Here are 11 crystals that contain manganese with their mean nearest-neighbour distance and net spin moment per atom, calculated with AM05 using SIESTA. Unlike the other columns, the mean atomic mass is simply worked out from the formula.

```
crystal         structure  mean atomic mass (u)  mean nearest-neighbour distance (Å)  net moment per atom (μB)
MnF2               rutile                    31                               2.1109                      1.67
MnFe2                Fmmm                    56                               2.3899                      1.63
MnZnSe2              P3m1                    70                               2.4941                      1.25
MnInNi2           Heusler                    72                               2.5891                      1.04
Mn3GaN              Pm-3m                    50                               2.0200                      0.57
MnS2                 Pa-3                    40                               2.2643                      0.34
Rb2MnF6             Fm-3m                    38                               2.0953                      0.33
Mn3CuF8              P2/m                    32                               2.0190                      0.33
Mn3FeF8              P2/m                    31                               2.0588                      0.08
MnAu            CsCl type                   126                               2.7180                      0.00
RbMnF3   cubic perovskite                    39                               2.2939                      0.00
```

Crystals with a higher mean atomic mass mostly have a larger mean nearest-neighbour distance as well, though not in every case. Against this, Mn3GaN has a higher mean atomic mass than MnF2 (50 u against 31 u), while its mean nearest-neighbour distance is smaller: 2.0200 Å against 2.1109 Å. Looking at mean nearest-neighbour distance, MnAu comes out highest at 2.7180 Å and Mn3CuF8 lowest at 2.0190 Å.